Data set: density, electronic permittivity and birefringence of crystals of space group R3

The data set covers 11 crystals of space group R3. For each of them the density, electronic permittivity and birefringence were calculated in the unnamed code with PBEsol, and the results are listed in the table.

```
crystal     density (g/cm³)  electronic relative permittivity  birefringence, extraordinary less ordinary index
GaIn3C6N12            3.684                             4.284                                             0.665
GaIn3O6               7.113                             5.019                                            -0.056
LiTaNbAgO6            7.026                             6.173                                            -0.056
YIn3O6                6.685                             4.758                                            -0.066
Hf3Si3N8              7.532                             6.713                                            -0.068
Mg2GeSnO6             5.378                             3.829                                            -0.103
KLiNb2O6              4.386                             5.242                                            -0.107
TiZn2SnO6             6.025                             5.440                                            -0.190
Mg2HfTiO6             5.705                             4.406                                            -0.210
MgTiZnSnO6            5.391                             4.888                                            -0.215
SrCaTi2O6             4.272                             4.731                                            -0.232
```

- Of all entries, Hf3Si3N8 has the highest density, at 7.532 g/cm³, while GaIn3C6N12 has the lowest density, at 3.684 g/cm³.
- The densities and electronic permittivities in the table broadly rise together, so that a crystal with a higher density usually also has a higher electronic permittivity.
- An example that runs the other way is YIn3O6, whose density of 6.685 g/cm³ is higher than the 4.386 g/cm³ of KLiNb2O6, while its electronic permittivity, 4.758, is lower than the 5.242 found for KLiNb2O6.
- In addition, the data set shows GaIn3O6 with a higher density than TiZn2SnO6 (7.113 g/cm³ and 6.025 g/cm³, respectively), and GaIn3O6 still ends up with a lower electronic permittivity, 5.019 as opposed to 5.440.
- GaIn3O6 and LiTaNbAgO6 have nearly the same density, 7.113 g/cm³ and 7.026 g/cm³, but clearly different electronic permittivities, 5.019 and 6.173.